We begin with a table of 9 crystals that contain mercury. It shows the elastic constant C12 and volume per atom of each crystal, calculated in SIESTA 5.4.2 with LDA.

```json
[
  {"crystal": "ZnCdHgS3 (P3m1)", "C12 (GPa)": 67, "volume per atom (Å³)": 22.07},
  {"crystal": "HgSe (rock salt)", "C12 (GPa)": 57, "volume per atom (Å³)": 22.20},
  {"crystal": "Mg2HgAsP (P3m1)", "C12 (GPa)": 62, "volume per atom (Å³)": 20.16},
  {"crystal": "Hg3Te2Se (I-4m2)", "C12 (GPa)": 38, "volume per atom (Å³)": 31.88},
  {"crystal": "MgCdHgTe3 (P3m1)", "C12 (GPa)": 38, "volume per atom (Å³)": 33.25},
  {"crystal": "Hg2TeS (P3m1)", "C12 (GPa)": 54, "volume per atom (Å³)": 28.99},
  {"crystal": "InHgO (P4/mmm)", "C12 (GPa)": 104, "volume per atom (Å³)": 17.83},
  {"crystal": "AlAgHg2Te4 (I-42m)", "C12 (GPa)": 48, "volume per atom (Å³)": 31.53},
  {"crystal": "HgSO4 (F-43m)", "C12 (GPa)": 72, "volume per atom (Å³)": 24.36}
]
```

The table suggests an inverse connection between elastic constant C12 and volume per atom. Crystals with a higher elastic constant C12 usually show a smaller volume per atom. The trend does not hold for HgSO4 and Mg2HgAsP. Although the elastic constant C12 of HgSO4 is higher (72 GPa compared with 62 GPa), its volume per atom of 24.36 Å³ is larger than the 20.16 Å³ of Mg2HgAsP. Averaged over the 4 crystals that contain tellurium, the elastic constant C12 comes to 44 GPa, compared with 72 GPa for the others.